Table of change in volume per atom, distance to the site's neighbours and substitution energy for cadmium-doped crystals that contain phosphorus

Calculations with MACE-MPA-0+D3(BJ) in MACE 0.3.16 gave the change in volume per atom, distance to the site's neighbours and substitution energy of 8 cadmium-doped crystals that contain phosphorus, which the table reports.

<table>
<tr><th>crystal</th><th>crystal structure</th><th>defect</th><th>change in volume (%)</th><th>mean distance to neighbours (Å)</th><th>substitution energy (eV)</th></tr>
<tr><td>Cu2AgPS4</td><td>I-42m</td><td>Cd-doped, cell of 32 atoms</td><td>2.405</td><td>2.5072</td><td>0.110</td></tr>
<tr><td>Al7As6P</td><td>Imm2</td><td>Cd-doped, cell of 28 atoms</td><td>2.310</td><td>2.5975</td><td>1.336</td></tr>
<tr><td>AlGa3As2P2</td><td>Cm</td><td>Cd-doped, cell of 32 atoms</td><td>1.516</td><td>2.5494</td><td>1.171</td></tr>
<tr><td>AlGaInP3</td><td>P3m1</td><td>Cd-doped, cell of 36 atoms</td><td>1.344</td><td>2.5625</td><td>0.824</td></tr>
<tr><td>Al2AsP</td><td>P3m1</td><td>Cd-doped, cell of 36 atoms</td><td>1.262</td><td>2.6120</td><td>1.539</td></tr>
<tr><td>InP</td><td>zinc blende</td><td>Cd-doped, cell of 32 atoms</td><td>-0.197</td><td>2.5778</td><td>0.266</td></tr>
<tr><td>AlIn5P6</td><td>Pm</td><td>Cd-doped, cell of 24 atoms</td><td>-0.347</td><td>2.5474</td><td>0.366</td></tr>
<tr><td>In3AgP2Se2</td><td>P-4m2</td><td>Cd-doped, cell of 32 atoms</td><td>-0.376</td><td>2.5665</td><td>0.410</td></tr>
</table>

The distance to the site's neighbours and the substitution energy tend to rise together: where the distance to the site's neighbours is larger, the substitution energy is mostly higher as well. Cd-doped InP and Cd-doped AlGa3As2P2 depart from this tendency. The distance to the site's neighbours of Cd-doped InP is larger (2.5778 Å against 2.5494 Å), but its substitution energy is lower (0.266 eV against 1.171 eV). The 3 crystals that contain arsenic have a mean distance to the site's neighbours of 2.5863 Å, the others a mean of 2.5523 Å. In the table, the distance to the site's neighbours of Cd-doped Al2AsP (2.6120 Å) is the largest, and that of Cd-doped Cu2AgPS4 (2.5072 Å) the smallest.